Table of maximum atomic spin moment and gap between filled and empty levels for point defects in crystals that contain bismuth

We calculate the maximum atomic spin moment and gap between filled and empty levels of 9 point defects in crystals that contain bismuth with PBEsol, using VASP, and collect the results in the table below.

```
crystal	crystal structure	defect	max. spin moment of an atom (μB)	gap between filled and empty levels (eV)
GeBiSbTe4	–	Ge vacancy, sheet, cell of 27 atoms	0.0	0.000
Li2BiSbO6	R3	Sb interstitial, cell of 41 atoms	0.2	0.201
Na3Bi	Fm-3m	Ge-doped, cell of 32 atoms	0.2	0.000
InBiS3	–	Sn-doped, sheet, cell of 35 atoms	0.2	0.139
LaBiO3	R3c	Ge-doped, cell of 30 atoms	0.3	0.342
Na3BiO4	P2/c	Sn-doped, cell of 32 atoms	0.3	0.000
SrBi2Te4	–	Bi vacancy, sheet, cell of 27 atoms	0.4	0.223
NaBiSe2	R3m	Se interstitial, cell of 33 atoms	0.6	0.235
BiFeO3	R3c	P-doped, cell of 40 atoms	3.6	0.730
```

For the 4 crystals that contain oxygen, the mean gap between filled and empty levels is 0.318 eV. For all others it is 0.119 eV. Crystals with a larger maximum atomic spin moment mostly have a larger gap between filled and empty levels as well. One departure is seen for Sn-doped Na3BiO4, whose maximum atomic spin moment of 0.3 μB is larger than the 0.2 μB of the Sb interstitial in Li2BiSbO6, while its gap between filled and empty levels of 0.000 eV is smaller than the 0.201 eV of the Sb interstitial in Li2BiSbO6.